**Worked example: electron affinity and minimum direct gap of films that contain silicon**

This exercise uses 12 films that contain silicon. Their electron affinity and minimum direct gap come from calculations with PBEsol in GPAW. The crystal structures were relaxed beforehand with r2SCAN.

```
crystal            crystal structure              film  electron affinity (eV)  minimum direct gap (eV)
Si3Ge2SnC2(11-20)               P3m1             7.2 Å                    4.43                      0.4
Si5Sn(010)                      Imm2  17.8 Å, H-capped                    3.63                      0.5
HfSiC2(11-20)                    R3m             6.6 Å                    3.08                      0.8
Si3Sn(010)                      Fmm2   9.6 Å, H-capped                    3.81                      0.9
AlSiP3(001)                     Pnma             6.1 Å                    3.86                      1.4
Si2Sn(100)                     I-4m2   4.1 Å, H-capped                    3.33                      1.4
Si2GeN4(010)                  P2_1/m             5.9 Å                    4.38                      1.6
SnSiO4(110)                   C222_1            10.2 Å                    5.67                      2.7
SiC(10-10)                  wurtzite   8.0 Å, H-capped                    1.85                      3.1
LiSi2N3(110)                  Cmc2_1            13.8 Å                    1.70                      3.8
SiGeO4(001)                     P2/c             4.7 Å                    3.64                      3.9
SiO2(001)                   P4_12_12             7.1 Å                    3.81                      4.0
```

The minimum direct gap ranges from 0.4 eV for Si3Ge2SnC2(11-20) to 4.0 eV for SiO2(001). Sort the crystals by electron affinity. The minimum direct gap then rises and falls without a clear trend. The mean minimum direct gap is 3.5 eV for the 3 crystals that contain oxygen. For the others it is 1.5 eV.